# Calculated longitudinal speed of sound, electronic permittivity and lattice parameter a for crystals of space group R-3 that contain oxygen

The table below lists the longitudinal speed of sound, electronic permittivity and lattice parameter a of 6 crystals of space group R-3 that contain oxygen, which I calculated with PBEsol in Quantum ESPRESSO.

```
crystal   longitudinal speed of sound (km/s)  electronic relative permittivity  a (Å)
TiZnO3                                   7.2                             5.874  5.064
CdTiO3                                   6.3                             5.777  5.229
LiNbO3                                   5.6                             4.498  5.195
NaSbO3                                   5.1                             3.359  5.346
Al2O3                                   10.0                             3.185  4.820
CaMgC2O6                                 7.4                             2.822  4.814
```

In terms of longitudinal speed of sound, Al2O3 was at the top with 10.0 km/s and NaSbO3 at the bottom with 5.1 km/s. The lattice parameter a and the longitudinal speed of sound tended to move in opposite directions: where the lattice parameter a was larger, the longitudinal speed of sound was mostly lower.

This did not hold for CdTiO3 compared with LiNbO3. With a larger lattice parameter a of 5.229 Å against 5.195 Å, CdTiO3 still had a higher longitudinal speed of sound, 6.3 km/s against 5.6 km/s. Similar lattice parameter a did not mean similar longitudinal speed of sound here: Al2O3 and CaMgC2O6 had 4.820 Å and 4.814 Å, but 10.0 km/s and 7.4 km/s.